# Table of volume per atom and density for crystals of space group I4/mmm

Using PBE+D3(BJ) as implemented in VASP, the volume per atom and density were computed for 7 crystals of space group I4/mmm. The table summarizes these values. The mean atomic mass is not a result of the calculations. It follows directly from the chemical formula.

```
crystal  mean atomic mass (u)  volume per atom (Å³)  density (g/cm³)
TiH2                     16.6                   6.9             4.02
CaF4                     23.2                  14.6             2.63
P2Se2O                   47.2                  16.9             4.63
Hg                      200.6                  25.8            12.93
Tl                      204.4                  29.3            11.60
Rb2As                    82.0                  36.6             3.71
I                       126.9                  37.8             5.58
```

Crystals with a larger volume per atom tend to have a higher mean atomic mass as well, although the relation is not strict. A case that does not fit is that of Rb2As and Hg. The volume per atom is 36.6 Å³ for Rb2As and 25.8 Å³ for Hg, and the mean atomic mass is 82.0 u and 200.6 u, so the crystal with the larger volume per atom here has the lower mean atomic mass. I and Tl also do not follow the tendency. Of the two, I has the larger volume per atom, 37.8 Å³ against 29.3 Å³. Its mean atomic mass, however, is lower, at 126.9 u against 204.4 u for Tl.